Calculated surface energy and mean nearest-neighbour distance of films with (0001) faces

The values in the table are not measured but calculated: surface energy and mean nearest-neighbour distance for 16 films with (0001) faces, obtained with PET-OMAD-S in UPET 0.3.1.

```
crystal       crystal structure    film  surface energy (J/m²)  mean nearest-neighbour distance (Å)
Ga2O3(0001)                R-3c   9.0 Å                   1.08                               1.8794
GaCu3(0001)            P6_3/mmc   6.4 Å                   1.25                               2.5498
B(0001)                    R-3m   8.3 Å                   3.45                               1.7093
Ag(0001)               P6_3/mmc  16.4 Å                   0.97                               2.8566
TiC(0001)              P6_3/mmc   4.3 Å                   1.82                               1.9863
Al3Cu2(0001)              P-3m1   5.1 Å                   1.21                               2.5084
Al(0001)               P6_3/mmc  11.8 Å                   0.97                               2.8326
Pd(0001)                    hcp  11.4 Å                   1.46                               2.7190
Pb(0001)                    hcp  11.7 Å                   0.28                               3.3652
WPb2(0001)               P6_222  10.2 Å                   0.53                               2.8441
SiO2(0001)               P3_221   9.1 Å                   2.34                               1.5949
Ti3Ga(0001)            P6_3/mmc  20.7 Å                   1.89                               2.7490
TaSiGe(0001)             P3_212   6.6 Å                   2.01                               2.6035
Zn3Cu(0001)            P6_3/mmc   8.6 Å                   1.05                               2.6052
BaSn3(0001)            P6_3/mmc   5.4 Å                   0.36                               3.1958
Al2O3(0001)                R-3c  13.0 Å                   1.78                               1.8183
```

On the whole, the surface energy decreases as the mean nearest-neighbour distance increases. Not every pair follows this. Although Ti3Ga(0001) has a larger mean nearest-neighbour distance than Ga2O3(0001) (2.7490 Å against 1.8794 Å), its surface energy is higher (1.89 J/m² against 1.08 J/m²).

The trend also fails for TaSiGe(0001) and Al2O3(0001): TaSiGe(0001) has the larger mean nearest-neighbour distance of the two (2.6035 Å against 1.8183 Å), but its surface energy is higher, 2.01 J/m² compared with 1.78 J/m² for Al2O3(0001). The surface energy ranges from 0.28 J/m² for Pb(0001) up to 3.45 J/m² for B(0001).